Calculated values of bulk modulus and maximum zone-centre phonon frequency without LO shift are reported here for 18 crystals that contain cobalt. All calculations used MEAM as implemented in LAMMPS 22 Jul 2025.

| crystal | bulk modulus (GPa) | max. phonon at Γ, no LO shift (cm⁻¹) |
|---|---|---|
| MnFe2CoNi8 (P4/mmm) | 183.2 | 302 |
| CoCu3 (R-3m) | 165.5 | 232 |
| CrFe2Co2Ni7 (P-4m2) | 189.8 | 299 |
| Fe7Co4Ni3 (P4/mmm) | 198.5 | 283 |
| Co7Cu (C2/m) | 184.3 | 259 |
| MnFeCo2 (Cmm2) | 186.0 | 297 |
| Fe4CoNi2 (R-3m) | 185.1 | 285 |
| Fe3Co2Ni (P2/m) | 203.4 | 304 |
| CoNi3 (I4/mmm) | 195.0 | 318 |
| Co2Ni (I4/mmm) | 200.1 | 280 |
| MnCoNi6 (Pmm2) | 187.0 | 296 |
| MnFe2Co3 (Cmmm) | 201.4 | 310 |
| Co7Ni (Pmm2) | 201.8 | 295 |
| Fe2CoNi5 (Pmmm) | 190.8 | 305 |
| Fe3CoNi (Fmm2) | 188.6 | 294 |
| MnFeCo3Ni3 (P4mm) | 189.9 | 292 |
| Co2Cu (P-3m1) | 193.2 | 246 |
| Co5Ni (P2/m) | 206.2 | 291 |

Sorting the entries by maximum zone-centre phonon frequency without LO shift does not produce any clear trend in bulk modulus. The 3 crystals that contain copper have a mean maximum zone-centre phonon frequency without LO shift of 246 cm⁻¹. For the others the mean is 297 cm⁻¹.